## Films with (100) faces: electron affinity, minimum direct gap and ionisation energy

For each of 10 films with (100) faces the table gives electron affinity, minimum direct gap and ionisation energy from r2SCAN calculations run in VASP.

| crystal | crystal structure | film | electron affinity (eV) | minimum direct gap (eV) | ionisation energy (eV) |
|---|---|---|---|---|---|
| KAuS(100) | Cmcm | 6.3 Å | 2.2 | 2.49 | 4.7 |
| Ga2In3P5(100) | C2 | 13.5 Å | 3.3 | 1.55 | 4.8 |
| SiSn(100) | Imm2 | 6.3 Å, H-capped | 3.2 | 1.59 | 4.8 |
| BeCdSn2P4(100) | I-4 | 14.2 Å | 4.7 | 0.32 | 4.9 |
| Al2Ga3Sb4As(100) | Imm2 | 8.6 Å | 4.2 | 0.75 | 4.9 |
| AlIn2Sb3(100) | I-4m2 | 4.5 Å | 3.7 | 1.34 | 5.1 |
| Zn5TeS4(100) | I-4m2 | 5.9 Å | 3.5 | 1.85 | 5.2 |
| HfO2(100) | P4_2/nmc | 8.9 Å | 1.6 | 3.84 | 5.3 |
| Ge(100) | P4_32_12 | 5.9 Å, H-capped | 3.7 | 1.66 | 5.4 |
| Al3As2P(100) | I-4m2 | 4.0 Å | 3.6 | 2.60 | 6.0 |

Crystals with a larger electron affinity tend to have a smaller minimum direct gap. Not every pair fits. Although the electron affinity of Al3As2P(100) is larger than that of SiSn(100) (3.6 eV, 3.2 eV), its minimum direct gap, 2.60 eV, is larger than the 1.59 eV of SiSn(100). Of all entries, HfO2(100) reaches the largest minimum direct gap, 3.84 eV, while BeCdSn2P4(100) has the smallest minimum direct gap, 0.32 eV.